### Films with (100) faces: work function and density of states near the Fermi level

I calculated the work function and density of states near the Fermi level of 19 films with (100) faces with r2SCAN+rVV10, using VASP, and the table lists the results. The structures used here had been relaxed beforehand with PBE, not with the method of the calculations themselves.

\begin{tabular}{lrrrr}
\hline
crystal & crystal structure & film & work function (eV) & DOS within 0.2 eV of the Fermi level (states/eV per atom) \\
\hline
NbMoAs4(100) & C2/m & 4.2 Å & 4.363 & 1.014 \\
W2Mo(100) & C2/m & 9.5 Å & 4.122 & 0.969 \\
TiW2(100) & Fmmm & 7.9 Å & 4.112 & 0.854 \\
WGe2(100) & I4/mmm & 6.7 Å & 4.953 & 0.728 \\
W3Mo2(100) & – & 13 Å, W at the surface & 4.458 & 0.705 \\
TiAl4(100) & C2/m & 7.2 Å & 4.513 & 0.665 \\
CoPtGe2(100) & Pmn2\_1 & 5.4 Å & 4.807 & 0.660 \\
Ni2PI(100) & Pmn2\_1 & 5.2 Å & 5.405 & 0.656 \\
Zr2Al3Ir3(100) & – & 8 Å, Ir at the surface & 4.208 & 0.647 \\
LiCoAs(100) & P4/nmm & 9.4 Å & 4.306 & 0.640 \\
HfPtGe2(100) & Pmn2\_1 & 7.7 Å & 4.498 & 0.608 \\
WSi2(100) & I4/mmm & 8.1 Å & 5.182 & 0.590 \\
Ag3Sn(100) & Pmmn & 4.9 Å & 4.488 & 0.521 \\
CoNiSiGe(100) & P2\_1 & 13.7 Å & 4.741 & 0.520 \\
Nb3B2(100) & P4/mbm & 9.3 Å & 3.991 & 0.488 \\
In2Au(100) & P4/nmm & 8.9 Å & 4.316 & 0.414 \\
Ni2SiGe(100) & P2\_1 & 9.3 Å & 4.746 & 0.378 \\
Nb2CN(100) & C2/m & 20.0 Å & 3.486 & 0.359 \\
LaNi2B2C(100) & I4/mmm & 7.6 Å & 3.826 & 0.356 \\
\hline
\end{tabular}

I find the largest work function for Ni2PI(100) and the smallest for Nb2CN(100), at 5.405 eV and 3.486 eV respectively. I find no clear connection between work function and density of states near the Fermi level among these crystals. NbMoAs4(100) and LiCoAs(100) have nearly the same work function, 4.363 eV and 4.306 eV, but clearly different densities of states near the Fermi level: 1.014 states/eV per atom and 0.640 states/eV per atom. Averaged over the 3 crystals that contain niobium, the work function comes to 3.947 eV, against 4.543 eV for the rest.